Crystals that contain gallium: calculated band gaps

For this exercise we took 10 crystals that contain gallium and calculated their band gaps with optB88-vdW, using Quantum ESPRESSO 7.5. The results are in the table. All structures had been relaxed with r2SCAN before we ran the calculations described here. The mean atomic mass depended only on the formula, so it was not part of the calculated results.

| crystal | structure | band gap (eV) | mean atomic mass (u) |
|---|---|---|---|
| AlGa2InSb4 | P-42m | 0.00 | 96.04 |
| Ga2O3 | Pbcn | 2.48 | 37.49 |
| GaIn2BSb4 | Pm | 0.00 | 99.65 |
| AlGa3InP5 | R3m | 1.05 | 50.58 |
| GaAg2BS4 | I-4 | 1.57 | 53.06 |
| Al4GaAsP4 | R3m | 1.53 | 37.65 |
| Al2GaInSb4 | P-42m | 0.27 | 90.69 |
| Ga3InSb4 | P-43m | 0.00 | 101.38 |
| GaInSb2 | P3m1 | 0.00 | 107.02 |
| GaAg2BSe2S2 | C2 | 1.14 | 64.79 |

When we sorted the crystals by mean atomic mass, the band gap mostly went the other way: where the mean atomic mass was higher, the band gap was usually smaller. Not all crystals followed this. Compared with AlGa3InP5, GaAg2BS4 had a higher mean atomic mass, 53.06 u against 50.58 u, and still a larger band gap, 1.57 eV against 1.05 eV. The 5 crystals that contain antimony had a mean band gap of 0.05 eV. For the other crystals the mean was 1.55 eV.